### Results for crystals of three elements: maximum zone-centre phonon frequency without LO shift and elastic constant C33

The table lists the maximum zone-centre phonon frequency without LO shift and elastic constant C33 of 8 crystals of three elements. All values were calculated with PBE+D3(BJ) in GPAW.

```
crystal          max. phonon at Γ, no LO shift (cm⁻¹)  C33 (GPa)
GaCuS2 (P4/mmm)                                330.13        184
Al3AsP2 (I-4m2)                                444.85        122
ReSeS (P6_3mc)                                 359.23         67
BaLiBi (P-62m)                                 258.03         63
Zr2SeS3 (P3m1)                                 337.21         49
LaGaTe3 (P3m1)                                 221.51         45
Mg2PCl (R3m)                                   406.23         34
Pt2SnS6 (P-31m)                                331.68         26
```

The elastic constant C33 does not follow the maximum zone-centre phonon frequency without LO shift in any clear way in this table.